### Maximum shift of a host atom, outward shift of the neighbours and defect formation energy of oxygen vacancies

For 8 oxygen vacancies, maximum shift of a host atom, outward shift of the neighbours and defect formation energy were calculated with PBEsol, using VASP. The table gives the results.

| crystal | crystal structure | defect | max. shift of a host atom (Å) | mean outward shift of neighbours (Å) | defect formation energy (eV) |
|---|---|---|---|---|---|
| BaO2 | I4/mmm | O vacancy, cell of 23 atoms | 0.440 | -0.440 | -2.19 |
| BaSrTi2O6 | P4mm | O vacancy (site 1 of 4), cell of 29 atoms | 0.172 | 0.142 | 5.34 |
| Ti3WO8 | Cmmm | O vacancy (site 2 of 3), cell of 23 atoms | 0.343 | 0.341 | 5.55 |
| TaNb3O8 | Cmmm | O vacancy (site 1 of 3), cell of 23 atoms | 0.239 | -0.155 | 5.80 |
| K2TaNbO6 | Fm-3m | O vacancy, cell of 29 atoms | 0.113 | 0.089 | 5.81 |
| Sr2ZrTiO6 | I4/m | O vacancy (4-fold site), cell of 29 atoms | 0.128 | 0.064 | 6.26 |
| BaSrNb2O6 | P4/mmm | O vacancy (site 2 of 2), cell of 29 atoms | 0.066 | -0.016 | 6.49 |
| Mg4ZnO5 | C2/m | O vacancy (next to 6 Mg), cell of 29 atoms | 0.024 | 0.017 | 6.85 |

Sorting by maximum shift of a host atom brings out an inverse trend. A larger maximum shift of a host atom generally means a lower defect formation energy. Against the trend, the O vacancy in Ti3WO8 has a larger maximum shift of a host atom than the O vacancy in BaSrTi2O6, 0.343 Å against 0.172 Å, and a defect formation energy that is higher, 5.55 eV against 5.34 eV.

All defects here are neutral, and atoms are exchanged with the pure elements.